Using MACE-MPA-0 in MACE, Debye temperature, longitudinal speed of sound and shear modulus were calculated for 14 crystals that contain tantalum, and the table gives the results.

```
crystal,elastic Debye temperature (K),longitudinal speed of sound (km/s),shear modulus (GPa)
TaAlCu (Cmmm),321,4.708,56.54
Ti2Ta2AlRu5 (Amm2),396,5.793,94.23
TaVBe2C2 (P-6m2),792,8.110,215.42
Zr2Ta3C2N3 (I4mm),463,6.356,111.44
Ta2Cr2CN3 (C2/m),495,5.515,114.51
Ba2LuTaO6 (P4/mmm),431,5.599,82.89
TaP4 (P4/mmm),436,5.952,68.52
TaNb (CsCl type),164,4.016,20.14
HfTaCo4Ge4 (Cmmm),322,5.063,55.86
ZrTa2Si4Ge2 (C2),492,6.388,116.42
TaNbO4 (P2_1/c),452,6.547,73.03
LiTa2AgO6 (R-3),463,5.626,81.75
YTaSiGe (Pc),367,5.273,71.26
YTaW2Mo2 (Imm2),280,4.696,60.82
```

As a rule, a higher shear modulus goes with a higher Debye temperature in this table. Ti2Ta2AlRu5 runs against this: its shear modulus is higher than that of TaNbO4 (94.23 GPa against 73.03 GPa), yet its Debye temperature, 396 K, is lower than the 452 K of TaNbO4. On average, the shear modulus is 147.12 GPa for the 3 crystals that contain carbon and 71.04 GPa for the others.